## Table of mean nearest-neighbour distance and surface energy for films that contain oxygen

Here is what I got for 9 films that contain oxygen. The table lists their mean nearest-neighbour distance and surface energy, all calculated with rigid-ion Morse in LAMMPS.

```json
[
  {"crystal": "SnO2(100)", "crystal structure": "rutile", "film": "4.8 Å", "mean nearest-neighbour distance (Å)": 1.97, "surface energy (J/m²)": 2.168},
  {"crystal": "TiGeO4(010)", "crystal structure": "Cmmm", "film": "9.6 Å", "mean nearest-neighbour distance (Å)": 1.87, "surface energy (J/m²)": 1.775},
  {"crystal": "ZrO2(110)", "crystal structure": "I4_1/amd", "film": "4.2 Å", "mean nearest-neighbour distance (Å)": 2.02, "surface energy (J/m²)": 2.705},
  {"crystal": "Mg4ZnO5(001)", "crystal structure": "Immm", "film": "22.4 Å", "mean nearest-neighbour distance (Å)": 2.09, "surface energy (J/m²)": 2.036},
  {"crystal": "MgGeO3(0001)", "crystal structure": "R-3", "film": "9.2 Å", "mean nearest-neighbour distance (Å)": 1.88, "surface energy (J/m²)": 1.225},
  {"crystal": "ZnSnO3(001)", "crystal structure": "C2/m", "film": "11.6 Å", "mean nearest-neighbour distance (Å)": 1.96, "surface energy (J/m²)": 1.065},
  {"crystal": "MgO(110)", "crystal structure": "rock salt", "film": "9.0 Å", "mean nearest-neighbour distance (Å)": 2.06, "surface energy (J/m²)": 2.015},
  {"crystal": "Zn2SiO4(010)", "crystal structure": "Pbam", "film": "14.0 Å", "mean nearest-neighbour distance (Å)": 1.84, "surface energy (J/m²)": 1.624},
  {"crystal": "Cu2O(111)", "crystal structure": "Pn-3m", "film": "12.4 Å", "mean nearest-neighbour distance (Å)": 1.84, "surface energy (J/m²)": 0.730}
]
```

As a rough trend, the entries with a higher surface energy also have a larger mean nearest-neighbour distance. It doesn't hold for every pair. For SnO2(100) I get a surface energy of 2.168 J/m² and a mean nearest-neighbour distance of 1.97 Å, for MgO(110) a surface energy of 2.015 J/m² and a mean nearest-neighbour distance of 2.06 Å, so SnO2(100) has the higher surface energy but its mean nearest-neighbour distance is smaller.